For 14 sheets that contain sulfur, we calculated the ionisation energy, energy above the bulk, electron affinity and layer spacing using PBE+D3(BJ) as implemented in VASP 6.6.1, and the results are collected here.

| crystal | form | ionisation energy (eV) | energy above the bulk (J/m²) | electron affinity (eV) | layer spacing (Å) |
|---|---|---|---|---|---|
| ZnPS3 | 2 layers | 6.00 | 0.3 | 3.82 | 6.40 |
| GaS | 4 layers | 5.71 | 0.3 | 3.93 | 7.72 |
| MoS2 | 3 layers | 5.30 | 0.6 | 4.27 | 6.02 |
| Bi4Te4SeS | 2 layers | 5.09 | 0.4 | 4.56 | 9.92 |
| Pd3P2S8 | 3 layers | 6.20 | 0.4 | 4.72 | 7.30 |
| PtS2 | 5 layers | 5.22 | 0.6 | 4.90 | 4.71 |
| SnP2S6 | 2 layers | 6.20 | 0.3 | 4.94 | 6.42 |
| Hf4Se5S3 | 2 layers | 5.61 | 0.5 | 5.07 | 6.03 |
| SnS2 | 5 layers | 6.58 | 0.3 | 5.22 | 5.84 |
| Zr3Se2S4 | 2 layers | 5.92 | 0.4 | 5.30 | 5.88 |
| Ta2S5 | 2 layers | 5.89 | 0.5 | 5.71 | 5.55 |
| HfTiS4 | 3 layers | 6.00 | 0.5 | 5.74 | 5.66 |
| HfSnS4 | 2 layers | 6.51 | 0.4 | 6.20 | 5.84 |
| ZrSnS4 | 4 layers | 6.46 | 0.4 | 6.39 | 5.77 |

Crystals with a larger layer spacing tend to have a smaller electron affinity. An exception appears for HfSnS4 and PtS2, where HfSnS4 has the larger layer spacing (5.84 Å against 4.71 Å) but a larger electron affinity (6.20 eV against 4.90 eV). SnS2 and ZrSnS4 have nearly the same layer spacing (5.84 Å and 5.77 Å) but clearly different electron affinities (5.22 eV and 6.39 eV).